The table below lists the maximum gap near the Fermi level and distance to the site's neighbours of 9 point defects in crystals that contain indium. I calculated all values with r2SCAN in VASP.

\begin{tabular}{lrrrr}
\hline
crystal & crystal structure & defect & max. gap near the Fermi level (eV) & mean distance to neighbours (Å) \\
\hline
Sc3InN4 & P2/c & Pb-doped, cell of 32 atoms & 0.8 & 2.4099 \\
GaInTe2 & – & 25\% Ge, sheet & 0.5 & 2.7700 \\
Sc2GaIn2N5 & R3m & 6.67\% C & 1.1 & 2.2843 \\
In2O3 & R-3c & Be-doped, cell of 30 atoms & 1.6 & 2.3264 \\
Sc3AlInN5 & Cm & Hf-doped, cell of 30 atoms & 1.5 & 2.2113 \\
ScInSe3 & P6\_3/mmc & 16.7\% Cl & 1.0 & 2.4844 \\
AlIn3AsP3 & P3m1 & 8.33\% Si & 0.9 & 2.5116 \\
AlGa2InSb4 & Pmm2 & 6.25\% Ge & 0.4 & 2.5559 \\
InBO3 & R-3c & 12.5\% Si & 3.0 & 1.6029 \\
\hline
\end{tabular}

Crystals with a larger distance to the site's neighbours mostly turn out to have a smaller maximum gap near the Fermi level. The tendency does not hold for GaInTe2 with 25% Ge compared with AlGa2InSb4 with 6.25% Ge. Although the distance to the site's neighbours of GaInTe2 with 25% Ge is larger (2.7700 Å against 2.5559 Å), its maximum gap near the Fermi level, 0.5 eV, is larger than the 0.4 eV of AlGa2InSb4 with 6.25% Ge.

Averaging the maximum gap near the Fermi level gives 0.7 eV for the 3 crystals that contain gallium and 1.5 eV for all the others. If I sort the table by maximum gap near the Fermi level, InBO3 with 12.5% Si comes out on top at 3.0 eV and AlGa2InSb4 with 6.25% Ge at the bottom at 0.4 eV.